Here we turn to 9 crystals that contain gallium. Their minimum direct gap, mean nearest-neighbour distance and density, as listed in the table, come from calculations with PBEsol+D3(BJ) performed in GPAW. Strictly speaking, the mean atomic mass is not an outcome of the calculations but a consequence of the composition given by the formula.

<table>
<tr><th>crystal</th><th>mean atomic mass (u)</th><th>minimum direct gap (eV)</th><th>mean nearest-neighbour distance (Å)</th><th>density (g/cm³)</th></tr>
<tr><td>GaSe (P-6m2)</td><td>74.35</td><td>0.80</td><td>2.4385</td><td>5.340</td></tr>
<tr><td>Ga6AsP5 (Pmm2)</td><td>54.01</td><td>1.38</td><td>2.3611</td><td>4.379</td></tr>
<tr><td>Al2GaSb3 (P3m1)</td><td>81.49</td><td>0.68</td><td>2.6290</td><td>4.821</td></tr>
<tr><td>GaS (P6_3/mmc)</td><td>50.89</td><td>1.65</td><td>2.3323</td><td>4.098</td></tr>
<tr><td>GaSb (wurtzite)</td><td>95.74</td><td>0.17</td><td>2.6134</td><td>5.768</td></tr>
<tr><td>Al2GaP3 (I-4m2)</td><td>36.10</td><td>1.73</td><td>2.3514</td><td>2.985</td></tr>
<tr><td>Ga2InP3 (P3m1)</td><td>57.86</td><td>1.06</td><td>2.3777</td><td>4.453</td></tr>
<tr><td>Ga8Se5S3 (P3m1)</td><td>65.55</td><td>1.06</td><td>2.4047</td><td>4.909</td></tr>
<tr><td>AlGa2Sb3 (P3m1)</td><td>88.62</td><td>0.48</td><td>2.6222</td><td>5.282</td></tr>
</table>

The minimum direct gap ranges from 0.17 eV for GaSb to 1.73 eV for Al2GaP3. The table shows a general tendency for the mean atomic mass to decrease with increasing minimum direct gap, even if individual crystals depart from it. The 3 crystals that contain antimony have a mean minimum direct gap of 0.44 eV, compared with 1.28 eV for the rest.